Listed are 14 crystals that contain lead with their effective hole mass, minimum optical phonon frequency and formation energy, as calculated with PBE in Quantum ESPRESSO 7.5.

| crystal | hole mass (mₑ) | min. optical phonon at Γ (cm⁻¹) | formation energy (eV/atom) |
|---|---|---|---|
| PbSbAsO6 (P312) | 0.677 | 73 | -1.27 |
| MgPb2SeS2 (Immm) | 0.248 | 38 | -0.77 |
| KPb2PCl2 (P-6m2) | 0.621 | 37 | -0.94 |
| ZnPbS2 (P3m1) | 0.621 | 33 | -0.53 |
| HgPbS2 (P3m1) | 0.729 | 15 | -0.24 |
| CsPbBrCl2 (P4/mmm) | 0.210 | -28 | -1.52 |
| PbZrO3 (Amm2) | 0.624 | -67 | -2.48 |
| SiPb2O4 (I4/mmm) | 0.890 | -86 | -1.62 |
| TiSnPb2O6 (R3m) | 0.856 | -94 | -1.82 |
| NbAlPb2O6 (P4/mmm) | 0.486 | -119 | -2.12 |
| HfTiPb2O6 (Fm-3m) | 0.478 | -127 | -2.41 |
| CsPbIF2 (P4/mmm) | 0.298 | -144 | -1.93 |
| Sr2TiPbO6 (Fm-3m) | 1.197 | -170 | -2.36 |
| Ca2TiPbO6 (Fm-3m) | 1.190 | -234 | -2.25 |

Minimum optical phonon frequency and formation energy tend to rise together, a higher minimum optical phonon frequency mostly going with a higher formation energy. Although the minimum optical phonon frequency of PbZrO3 is higher than that of CsPbIF2 (-67 cm⁻¹ against -144 cm⁻¹), its formation energy is lower (-2.48 eV/atom against -1.93 eV/atom). Ca2TiPbO6 has the lowest minimum optical phonon frequency (-234 cm⁻¹), and PbSbAsO6 the highest (73 cm⁻¹). The table reports imaginary phonon frequencies with a negative sign. A structure with such a frequency is not stable in the form considered.